Table of outward shift of the neighbours, defect formation energy and maximum shift of a host atom for antimony vacancies

Here are calculated outward shift of the neighbours, defect formation energy and maximum shift of a host atom for 18 antimony vacancies. The calculations were done with PBE+D3(BJ) in VASP 6.6.1.

| crystal | crystal structure | defect | mean outward shift of neighbours (Å) | defect formation energy (eV) | max. shift of a host atom (Å) |
|---|---|---|---|---|---|
| SbPO4 | P2_1/m | Sb vacancy, cell of 23 atoms | 0.37 | 7.443 | 1.02 |
| Sb4Te5S | P1 | Sb vacancy (site 1 of 4), cell of 29 atoms | 0.16 | 1.525 | 0.23 |
| Sb2Te2S | P3m1 | Sb vacancy (site 5 of 6), cell of 44 atoms | 0.13 | 1.908 | 0.30 |
| BiSbS3 | Cm | Sb vacancy (5-fold site), cell of 29 atoms | 0.11 | 1.730 | 0.74 |
| Sb2AsS2 | C2/m | Sb vacancy (5-fold site), cell of 29 atoms | 0.09 | 2.527 | 0.33 |
| BiSbSe3 | R3m | Sb vacancy, cell of 34 atoms | 0.04 | 2.300 | 0.12 |
| SbSI | Pnma | Sb vacancy, cell of 23 atoms | 0.02 | 3.727 | 0.39 |
| Bi2Sb2Te3S3 | R3m | Sb vacancy (site 2 of 2), cell of 29 atoms | -0.01 | 2.301 | 0.12 |
| Bi2SbTe3 | P3m1 | Sb vacancy (6-fold site), cell of 35 atoms | -0.02 | 1.720 | 0.14 |
| BiSb3Te5Se | R3m | Sb vacancy (site 2 of 3), cell of 29 atoms | -0.02 | 2.034 | 0.15 |
| Sb4Te3Se3 | P2/m | Sb vacancy (site 1 of 2), cell of 29 atoms | -0.03 | 1.548 | 0.36 |
| Bi2Sb2Te3Se3 | R3m | Sb vacancy (site 2 of 2), cell of 29 atoms | -0.03 | 2.264 | 0.14 |
| BiSb3Te4Se2 | R3m | Sb vacancy (site 1 of 3), cell of 29 atoms | -0.06 | 1.846 | 0.14 |
| BiSb3Te6 | R3m | Sb vacancy (site 1 of 3), cell of 29 atoms | -0.06 | 1.705 | 0.15 |
| Sb2Te3 | Pnma | Sb vacancy (7-fold site), cell of 39 atoms | -0.12 | 1.701 | 0.60 |
| BiSb3Te4S2 | R3m | Sb vacancy (site 2 of 3), cell of 29 atoms | -0.14 | 1.949 | 0.23 |
| Sb2As2Te3Se3 | R3m | Sb vacancy (site 1 of 2), cell of 29 atoms | -0.15 | 1.945 | 0.32 |
| Sb2SeSI2 | Pmn2_1 | Sb vacancy (5-fold site), cell of 23 atoms | -0.56 | 2.823 | 2.20 |

Defect formation energy ranges from 1.525 eV for the Sb vacancy in Sb4Te5S up to 7.443 eV for the Sb vacancy in SbPO4. In this set, outward shift of the neighbours and defect formation energy do not seem to be related in any clear way.

For the defects, I used the neutral state and the pure elements as the source and sink of atoms.